**Calculated mean nearest-neighbour distance and band gap of sheets that contain carbon**

The data set covers 11 sheets that contain carbon. For each of them the table gives the mean nearest-neighbour distance and band gap, calculated with PBEsol in VASP.

| crystal | mean nearest-neighbour distance (Å) | band gap (eV) |
|---|---|---|
| GaBCO | 1.7535 | 1.344 |
| AlBCO | 1.7070 | 1.225 |
| InBCO | 1.8811 | 0.742 |
| V3Bi2PC6 | 1.9405 | 0.504 |
| Sc4CCl4O | 2.3737 | 0.000 |
| MgC12 | 1.5047 | 0.000 |
| VInGeC | 2.3021 | 0.000 |
| La2CIBrN | 2.2791 | 0.000 |
| CdC12 | 1.6057 | 0.000 |
| Lu2CIBrN | 2.1370 | 0.000 |
| AuC12 | 1.5655 | 0.000 |

I find the largest mean nearest-neighbour distance for Sc4CCl4O (2.3737 Å) and the smallest mean nearest-neighbour distance for MgC12 (1.5047 Å). Across this table, the mean nearest-neighbour distance shows no clear dependence on the band gap.